**Minimum direct gap, ionisation energy and surface energy across films that contain mercury**

Quantum ESPRESSO calculations with PBEsol gave the minimum direct gap, ionisation energy and surface energy of the 7 films that contain mercury set out in the table.

```
crystal	crystal structure	film	minimum direct gap (eV)	ionisation energy (eV)	surface energy (J/m²)
HgPbTeS(11-20)	R3m	7.2 Å	1.188	5.0	0.21
ZnHg4Se5(11-20)	R3m	4.3 Å	1.279	5.4	0.17
Cd4HgTe5(11-20)	R3m	4.6 Å	1.802	5.3	0.21
Cd2HgSeS2(11-20)	P3m1	4.2 Å	1.695	5.7	0.27
Zn3HgS4(11-20)	P3m1	5.8 Å	2.117	6.1	0.38
HgCdTe2(11-20)	R3m	9.2 Å	0.929	5.1	0.22
Zn3Hg2SeS4(11-20)	R3m	4.0 Å	2.031	5.8	0.26
```

Of the crystals listed, Zn3HgS4(11-20) has the highest ionisation energy, at 6.1 eV, whilst HgPbTeS(11-20) has the lowest, at 5.0 eV. Ionisation energy and minimum direct gap broadly go together here: a higher ionisation energy usually comes with a larger minimum direct gap. Compare ZnHg4Se5(11-20) and Cd4HgTe5(11-20). Although ZnHg4Se5(11-20) has the higher ionisation energy (5.4 eV, with 5.3 eV for Cd4HgTe5(11-20)), its minimum direct gap is smaller, at 1.279 eV against 1.802 eV. Averaged over the 3 crystals that contain tellurium, the ionisation energy is 5.1 eV. For the remainder the average is 5.8 eV.